## Computed distance to the site's neighbours, substitution energy and change in volume per atom of selected point defects in crystals that contain platinum

The table below lists the distance to the site's neighbours, substitution energy and change in volume per atom of 15 point defects in crystals that contain platinum. All values were calculated with PET-OMat-S in UPET 0.3.1.

```
crystal     crystal structure                                                              defect  mean distance to neighbours (Å)  substitution energy (eV)  change in volume (%)
K2PtC2                  P-3m1                                          Co-doped, cell of 30 atoms                            1.904                      2.34                  −0.4
AlPtMo6                  Pm-3                                          Cu-doped, cell of 32 atoms                            2.765                      1.55                  −0.7
NiPd2PtSi2              P-4m2                                          Al-doped, cell of 24 atoms                            2.675                      1.36                   0.6
V3Pt                    Pm-3n                                          Co-doped, cell of 32 atoms                            2.622                      1.04                  −1.2
PtSnS                   P2_13                                          As-doped, cell of 24 atoms                            2.552                      0.63                   0.7
BaPtSb                  P-6m2                                          Bi-doped, cell of 24 atoms                            2.772                      0.61                   0.9
PtRu                     R-3m  Ag-doped, +1% biaxial strain in the (0001) plane, cell of 32 atoms                            2.805                      0.61                   0.4
CuPt7                   Fm-3m                                          Ag-doped, cell of 32 atoms                            2.835                      0.47                   1.0
Hg2Pt                  P4/mmm                                          Ag-doped, cell of 24 atoms                            2.896                      0.47                   0.9
LiPt7                   Fm-3m                                          Ag-doped, cell of 32 atoms                            2.799                      0.41                   0.4
Au3Pt              Cu3Au type                                          Ni-doped, cell of 32 atoms                            2.859                      0.28                  −0.7
FePt3                  P4/mmm                                          Pd-doped, cell of 32 atoms                            2.761                      0.10                  −0.1
CaPt5                  P6/mmm                                          Sr-doped, cell of 36 atoms                            3.394                     −0.08                   0.5
NdPt2             cubic Laves                                           Y-doped, cell of 24 atoms                            3.247                     −0.15                  −0.5
ScPt3              Cu3Au type                                          Zr-doped, cell of 32 atoms                            2.836                     −0.18                   0.4
```

The substitution energy and the distance to the site's neighbours tend to move in opposite directions here: a higher substitution energy usually comes with a smaller distance to the site's neighbours. Compare Ag-doped PtRu with Pd-doped FePt3. Although Ag-doped PtRu has the higher substitution energy (0.61 eV versus 0.10 eV), its distance to the site's neighbours of 2.805 Å is larger than the 2.761 Å of Pd-doped FePt3. Cu-doped AlPtMo6 is a further exception. Its substitution energy is higher than that of As-doped PtSnS (1.55 eV against 0.63 eV), yet its distance to the site's neighbours is larger than that of As-doped PtSnS (2.765 Å against 2.552 Å). Of all the crystals listed, Co-doped K2PtC2 has the highest substitution energy, at 2.34 eV. The lowest value belongs to Zr-doped ScPt3, at −0.18 eV.